### Computed outward shift of the neighbours, defect formation energy and maximum shift of a host atom for a set of tellurium vacancies in crystals that contain oxygen

Every value in the table below is a calculated one: MACE 0.3.16 was used with MACE-MPA-0 to obtain the outward shift of the neighbours, defect formation energy and maximum shift of a host atom of 6 tellurium vacancies in crystals that contain oxygen.

| crystal | crystal structure | defect | mean outward shift of neighbours (Å) | defect formation energy (eV) | max. shift of a host atom (Å) |
|---|---|---|---|---|---|
| Ba2CuTeO2 | P4/mmm | Te vacancy, cell of 23 atoms | 0.0 | 1.64 | 0.10 |
| TeSO6 | R-3 | Te vacancy, cell of 31 atoms | 0.2 | 8.08 | 0.18 |
| Y2TeO2 | I4/mmm | Te vacancy, cell of 24 atoms | -0.1 | 2.39 | 0.35 |
| Ba2TeO | C2/m | Te vacancy, +0.75% biaxial strain in the (11-20) plane, cell of 35 atoms | 0.2 | 2.22 | 0.36 |
| Zn3TeO6 | R3 | Te vacancy, cell of 39 atoms | 0.3 | 10.33 | 0.39 |
| Li2ZrTeO6 | R3 | Te vacancy, cell of 39 atoms | 0.3 | 13.44 | 0.56 |

As a rule, though not without exceptions, the crystals whose defect formation energy is higher also have a larger outward shift of the neighbours. Not every pair follows this pattern. Compare the Te vacancy in Y2TeO2 and the Te vacancy in Ba2CuTeO2: the Te vacancy in Y2TeO2 has the higher defect formation energy, 2.39 eV to 1.64 eV, and still its outward shift of the neighbours, -0.1 Å, is smaller than the 0.0 Å of the Te vacancy in Ba2CuTeO2.

We treat every defect as neutral, and the defect energies assume that atoms are exchanged with the pure elements.